### Calculated band gap and mean nearest-neighbour distance of crystals of space group Pm-3m that contain chlorine

The values in the table come from PBEsol calculations in Quantum ESPRESSO 7.5 and give the band gap and mean nearest-neighbour distance of 9 crystals of space group Pm-3m that contain chlorine.

| crystal | band gap (eV) | mean nearest-neighbour distance (Å) |
|---|---|---|
| K3NaCl4 | 4.81 | 3.0535 |
| Li3ClO | 4.75 | 2.0793 |
| Li4H3Cl | 3.88 | 2.2389 |
| CsNa3Cl4 | 3.60 | 3.0849 |
| Mg3NCl3 | 2.44 | 2.4357 |
| Sr3SbCl3 | 1.53 | 3.1044 |
| Sr3AsCl3 | 1.49 | 3.0084 |
| Sr3PCl3 | 1.48 | 2.9757 |
| Sr3NCl3 | 1.11 | 2.8297 |

The band gap ranges from 1.11 eV for Sr3NCl3 to 4.81 eV for K3NaCl4. In this table, the mean nearest-neighbour distance does not follow the band gap in any clear way. Although K3NaCl4 and Li3ClO share almost the same band gap (4.81 eV and 4.75 eV), their mean nearest-neighbour distance is clearly different, 3.0535 Å and 2.0793 Å. The series Sr3NCl3 1.11 eV, Sr3PCl3 1.48 eV, Sr3AsCl3 1.49 eV, Sr3SbCl3 1.53 eV replaces one element by the next one down its group, and the band gap increases at every step. The mean band gap is 1.40 eV among the 4 crystals that contain strontium and 3.90 eV among the others.